For 19 crystals that contain aluminium, the mean nearest-neighbour distance, minimum direct gap and density were calculated with PBEsol using Quantum ESPRESSO, and the values are given below. The values of mean atomic mass were obtained from the formula, not from the calculations.

| crystal | mean nearest-neighbour distance (Å) | mean atomic mass (u) | minimum direct gap (eV) | density (g/cm³) |
|---|---|---|---|---|
| Al7GaN8 (P3m1) | 1.90 | 23 | 3.48 | 3.6 |
| YAl2GaO6 (R32) | 1.90 | 31 | 2.69 | 5.3 |
| AlGa2N3 (Imm2) | 1.91 | 35 | 2.44 | 5.2 |
| Al2Ga3InN6 (Pm) | 1.92 | 38 | 1.44 | 5.5 |
| Sc2AlGaO6 (P-6m2) | 1.94 | 28 | 3.37 | 4.4 |
| CaAlInO4 (R3m) | 2.00 | 35 | 2.46 | 4.7 |
| YAlGaN3 (I4mm) | 2.01 | 38 | 0.77 | 5.7 |
| AlBP2 (R3m) | 2.08 | 25 | 1.45 | 2.6 |
| Sr2TaAlO6 (Fm-3m) | 2.08 | 48 | 3.65 | 6.8 |
| Al3InN4 (Pm-3m) | 2.13 | 31 | 3.22 | 5.4 |
| ScAlN2 (P4/mmm) | 2.15 | 25 | 0.60 | 4.2 |
| AlGa5P6 (P31m) | 2.35 | 47 | 1.42 | 3.9 |
| AlGa7As5P3 (Cm) | 2.39 | 61 | 0.90 | 4.7 |
| AlTlP2 (R3m) | 2.42 | 73 | 0.44 | 5.2 |
| AlIn2AsP2 (Cm) | 2.44 | 66 | 0.87 | 4.5 |
| ScAl2InSe6 (Cm) | 2.50 | 69 | 1.07 | 4.8 |
| AlGaSbAs (R3m) | 2.51 | 73 | 0.39 | 4.7 |
| TaAlFe2 (Heusler) | 2.53 | 80 | 0.31 | 10.6 |
| AlBiSe3 (R3c) | 2.60 | 95 | 1.17 | 6.4 |

The minimum direct gap ranges from 0.31 eV for TaAlFe2 to 3.65 eV for Sr2TaAlO6. A tendency is seen for the mean nearest-neighbour distance to fall as the minimum direct gap rises: a larger minimum direct gap mostly goes with a smaller mean nearest-neighbour distance. An exception is found in Sr2TaAlO6 and AlGa2N3: the minimum direct gap of Sr2TaAlO6 is larger (3.65 eV against 2.44 eV), yet its mean nearest-neighbour distance is larger (2.08 Å against 1.91 Å). A clear difference in mean nearest-neighbour distance is found between Al2Ga3InN6 (1.92 Å) and AlGa5P6 (2.35 Å), despite a nearly identical minimum direct gap of 1.44 eV and 1.42 eV. Averaged over the 4 crystals that contain oxygen, the minimum direct gap is 3.04 eV, while the remaining crystals average 1.33 eV.